Let's look at 12 point defects in crystals that contain copper. We use UPET 0.3.1 with PET-OMat-S to calculate their change in volume per atom, substitution energy and distance to the site's neighbours, and the table sums them up.

```
crystal     crystal structure                                                                defect  change in volume (%)  substitution energy (eV)  mean distance to neighbours (Å)
NiCu6Pt                P4/mmm                                            Fe-doped, cell of 32 atoms                  -0.9                     1.271                            2.578
Cu3AsS4                Pmn2_1                                            Hg-doped, cell of 32 atoms                   3.0                     0.813                            2.579
Al3NiCu                 P-3m1                                            Li-doped, cell of 30 atoms                   0.5                     0.662                            2.610
YCu4Au                  F-43m                                            Hf-doped, cell of 24 atoms                  -1.9                     0.404                            2.917
Cu2HgSiTe4              I-42m                                            As-doped, cell of 32 atoms                  -1.6                     0.369                            2.436
CoCuSi4                  R-3m  Ge-doped, +4.5% biaxial strain in the (0001) plane, cell of 24 atoms                   0.6                     0.326                            2.652
CuSn                NiAs type                                            Zn-doped, cell of 32 atoms                   0.9                     0.164                            2.761
CuCSN                     R3m                                            Mn-doped, cell of 32 atoms                   1.7                    -0.008                            1.969
Cu                        fcc                                            Zn-doped, cell of 27 atoms                   0.7                    -0.265                            2.571
CoCuSn4                P4/mmm                                            Ni-doped, cell of 24 atoms                  -1.5                    -0.580                            2.732
Al3CoCu                  P3m1                                            Ni-doped, cell of 30 atoms                  -0.6                    -0.768                            2.563
KCuH3                  I4/mcm                                             Y-doped, cell of 40 atoms                  -4.2                    -2.180                            2.429
```

The change in volume per atom runs from -4.2 % for Y-doped KCuH3 up to 3.0 % for Hg-doped Cu3AsS4. Substitution energy goes up and down with no clear relation to change in volume per atom in these crystals.

We treat all defects as neutral, and we take their energies for atoms exchanged with the pure elements.